**Calculated band gap and effective electron mass of crystals of space group Fm-3m that contain oxygen**

We calculated the band gap and effective electron mass of 9 crystals of space group Fm-3m that contain oxygen with PBEsol. The calculations used CP2K 2026.2. The table gives the results. The structures come from an earlier relaxation with r2SCAN. The mean atomic mass follows directly from the composition. It is not computed.

```
crystal    mean atomic mass (u)  band gap (eV)  electron mass (mₑ)
LiRePb2O6                    70            1.2                0.68
MgPb2TeO6                    66            2.3                0.46
ZrTiPb2O6                    65            2.2                0.69
BaZr2PbO6                    62            3.0                0.35
Sr2ZrPbO6                    57            2.7                0.37
BaSrZr2O6                    50            3.1                0.46
MgSn2TeO6                    49            1.9                0.48
K2WSnO6                      48            2.7                0.33
Sr2MgTeO6                    42            2.5                0.36
```

For band gap, BaSrZr2O6 stands at the top with 3.1 eV. LiRePb2O6 stands at the bottom with 1.2 eV. Crystals with a larger effective electron mass tend to have a smaller band gap.

Compare BaSrZr2O6 with K2WSnO6. The effective electron mass of BaSrZr2O6 is larger, at 0.46 mₑ against 0.33 mₑ. But its band gap is larger, at 3.1 eV against 2.7 eV. On average, the band gap is 2.8 eV for the 4 crystals that contain zirconium. For the rest, it is 2.1 eV. The effective electron mass of LiRePb2O6 (0.68 mₑ) is close to that of ZrTiPb2O6 (0.69 mₑ). The band gap, however, is 1.2 eV for LiRePb2O6 and 2.2 eV for ZrTiPb2O6.